The 10 films that contain antimony in the table below are compared by their net spin moment per atom, work function and density of states near the Fermi level, which were computed with VASP 6.6.1 at the PBE level.

| crystal | crystal structure | film | net moment per atom (μB) | work function (eV) | DOS within 0.2 eV of the Fermi level (states/eV per atom) |
|---|---|---|---|---|---|
| CrSb(10-10) | – | 10 Å, Sb at the surface | 1.5 | 4.815 | 0.5 |
| FeSb2(010) | Pnnm | 16.3 Å | 0.4 | 4.698 | 0.8 |
| CrSb2(010) | Pnnm | 3.4 Å | 1.4 | 4.624 | 1.0 |
| MnSb(10-10) | NiAs type | 10.6 Å | 1.7 | 4.559 | 0.6 |
| Cr3GeSb2(10-10) | – | 10 Å, Ge at the surface | 1.4 | 4.510 | 0.6 |
| TiMnSbAs(11-20) | P3m1 | 5.6 Å | 0.8 | 4.354 | 0.7 |
| Mn2AlSb(100) | – | 10 Å, Sb at the surface | 1.3 | 4.256 | 0.7 |
| Mn4Al2SbAs(100) | – | 10 Å, As at the surface | 1.3 | 4.197 | 0.7 |
| Fe3Sn2Sb4(010) | – | 10 Å, Sn at the surface | 0.5 | 4.122 | 0.9 |
| GdScSb2(001) | – | 12 Å, Gd at the surface | 1.7 | 4.063 | 0.2 |

In most cases, the crystals with a higher density of states near the Fermi level are the ones whose net spin moment per atom is smaller, so the two properties tend to change in opposite directions. An example that breaks the trend is CrSb2(010), whose density of states near the Fermi level of 1.0 states/eV per atom is higher than the 0.7 states/eV per atom of TiMnSbAs(11-20), but whose net spin moment per atom of 1.4 μB is larger than the 0.8 μB of TiMnSbAs(11-20).